Using SIESTA 5.4.2 with AM05, we computed the density of states near the Fermi level, density and shear modulus of 8 crystals that contain niobium. The table gives the values.

| crystal | structure | DOS within 0.2 eV of the Fermi level (states/eV per atom) | density (g/cm³) | shear modulus (GPa) |
|---|---|---|---|---|
| TaNbC2 | P4/mmm | 0.32 | 11.3 | 213 |
| NbN | WC type | 0.12 | 8.3 | 229 |
| NbC | rock salt | 0.36 | 7.9 | 218 |
| NbO | Pm-3m | 0.38 | 7.4 | 160 |
| BaNbO3 | cubic perovskite | 0.24 | 6.8 | 102 |
| NbNiSi | half-Heusler | 0.93 | 6.7 | 79 |
| NbP | WC type | 0.26 | 6.6 | 121 |
| NbP | P6_3/mmc | 0.49 | 5.4 | 42 |

The shear modulus ranged from 42 GPa for NbP (P6_3/mmc) to 229 GPa for NbN. Crystals with a higher shear modulus mostly had a higher density as well, though not in every case. An exception to this was found in NbN compared with TaNbC2: 229 GPa against 213 GPa for the shear modulus, which is higher for NbN, but 8.3 g/cm³ against 11.3 g/cm³ for the density, which is lower for NbN.